Here we look at 6 crystals of space group P4_2/ncm. Their minimum optical phonon frequency and band gap were calculated in VASP 6.6.1 with PBE+D3(BJ), and the table below shows the results.

```
crystal,min. optical phonon at Γ (cm⁻¹),band gap (eV)
LiH2N,137.07,3.52
KH2N,47.12,2.60
NaH2N,99.72,2.58
AuCl,26.61,1.86
AuI,18.63,1.31
AgH2N,-187.38,0.00
```

On the whole, the band gap rises along with the minimum optical phonon frequency: where the minimum optical phonon frequency is higher, the band gap is usually larger too. Not every pair follows the trend. Compare NaH2N and KH2N: the minimum optical phonon frequency is 99.72 cm⁻¹ for NaH2N and 47.12 cm⁻¹ for KH2N, while the band gap is 2.58 eV and 2.60 eV, so here the band gap is smaller for the crystal whose minimum optical phonon frequency is higher. The minimum optical phonon frequency ranges from -187.38 cm⁻¹ for AgH2N up to 137.07 cm⁻¹ for LiH2N.

A negative number in this table of phonon frequencies does not describe a real vibration with a minus sign but an imaginary frequency, and its presence means the structure would not stay in this form.